The table below lists the change in volume per atom, density of states near the Fermi level and distance to the site's neighbours of 10 point defects in crystals that contain molybdenum, all calculated with PBE+D3(BJ) in the unnamed code.

<table>
<tr><th>crystal</th><th>crystal structure</th><th>defect</th><th>change in volume (%)</th><th>DOS within 0.4 eV of the Fermi level (states/eV per atom)</th><th>mean distance to neighbours (Å)</th></tr>
<tr><td>ReWMo2Se8</td><td>Imm2</td><td>6.25% P</td><td>-2.1</td><td>0.22</td><td>2.4278</td></tr>
<tr><td>WMoS2O2</td><td>P-6m2</td><td>N-doped, cell of 24 atoms</td><td>-0.9</td><td>0.20</td><td>1.9706</td></tr>
<tr><td>WMo3Te7S</td><td>Pm</td><td>As-doped, cell of 48 atoms</td><td>-0.4</td><td>0.33</td><td>2.5418</td></tr>
<tr><td>TaMo3S8</td><td>P-6m2</td><td>Fe-doped, cell of 36 atoms</td><td>-0.8</td><td>0.30</td><td>2.3087</td></tr>
<tr><td>TaMoSe4</td><td>P-6m2</td><td>Br-doped, cell of 24 atoms</td><td>1.0</td><td>0.25</td><td>2.6737</td></tr>
<tr><td>NbMo3Se8</td><td>P-6m2</td><td>Ta-doped, cell of 48 atoms</td><td>0.0</td><td>0.22</td><td>2.5692</td></tr>
<tr><td>TaMoS4</td><td>P-6m2</td><td>25% Sb</td><td>2.7</td><td>0.22</td><td>2.5994</td></tr>
<tr><td>WMoTe4</td><td>P2_1/m</td><td>6.25% P</td><td>-1.0</td><td>0.32</td><td>2.4348</td></tr>
<tr><td>NbMoS4</td><td>P-6m2</td><td>Ta-doped, cell of 24 atoms</td><td>0.2</td><td>0.35</td><td>2.4465</td></tr>
<tr><td>TiPdMoS6</td><td>Cm</td><td>Se-doped, cell of 45 atoms</td><td>0.5</td><td>0.25</td><td>2.6090</td></tr>
</table>

TaMoS4 with 25% Sb has the largest change in volume per atom in the table, at 2.7 %, and ReWMo2Se8 with 6.25% P has the smallest change in volume per atom, at -2.1 %. Crystals with a larger distance to the site's neighbours mostly show a larger change in volume per atom too, although not every pair need follow this. The trend does not hold for ReWMo2Se8 with 6.25% P and N-doped WMoS2O2. Although the distance to the site's neighbours of ReWMo2Se8 with 6.25% P is larger (2.4278 Å versus 1.9706 Å), its change in volume per atom (-2.1 %) is smaller than that of N-doped WMoS2O2 (-0.9 %). Another case runs against the tendency as well. Although the distance to the site's neighbours of WMoTe4 with 6.25% P (2.4348 Å) is larger than that of Fe-doped TaMo3S8 (2.3087 Å), the change in volume per atom of WMoTe4 with 6.25% P is smaller than that of Fe-doped TaMo3S8, with -1.0 % against -0.8 %. With a nearly equal distance to the site's neighbours (2.4278 Å versus 2.4465 Å), ReWMo2Se8 with 6.25% P and Ta-doped NbMoS4 still have a markedly different change in volume per atom, -2.1 % versus 0.2 %. The 4 crystals that contain tungsten have a mean change in volume per atom of -1.1 %, compared with 0.6 % for the rest.